For 9 films with (11-20) faces I ran PBEsol+D3 calculations in SIESTA. The table gives the resulting band gap, ionisation energy, electron affinity and mean nearest-neighbour distance.

```
crystal          crystal structure    film  band gap (eV)  ionisation energy (eV)  electron affinity (eV)  mean nearest-neighbour distance (Å)
MgZnSe2(11-20)                 R3m   6.1 Å          2.463                    5.72                   3.259                                 2.45
CdTe(11-20)               wurtzite   6.9 Å          2.094                    5.38                   3.284                                 2.77
LaAuO2(11-20)                 R-3m   5.8 Å          2.091                    3.63                   1.538                                 2.07
CdS(11-20)                wurtzite   8.3 Å          2.075                    6.08                   4.002                                 2.47
Zn3Te2Se(11-20)               P3m1   6.4 Å          1.700                    5.37                   3.671                                 2.52
GaInSb2(11-20)                P3m1   4.5 Å          1.320                    4.99                   3.675                                 2.67
CdO(11-20)                wurtzite   7.2 Å          0.794                    6.01                   5.214                                 2.14
MgGeN2(11-20)                 P3m1  11.2 Å          0.606                    4.56                   3.950                                 1.87
InN(11-20)                wurtzite   9.0 Å          0.508                    5.39                   4.884                                 2.13
```

A larger electron affinity tends to go with a smaller band gap, though not in every case. Compare CdS(11-20) and GaInSb2(11-20). The electron affinity of CdS(11-20) is larger (4.002 eV against 3.675 eV), but its band gap, 2.075 eV, is larger than that of GaInSb2(11-20), 1.320 eV. MgZnSe2(11-20) has the largest band gap in the table, 2.463 eV. InN(11-20) has the smallest, 0.508 eV. Compare CdS(11-20) and MgGeN2(11-20): electron affinity 4.002 eV and 3.950 eV, nearly equal. Band gap 2.075 eV and 0.606 eV, clearly apart.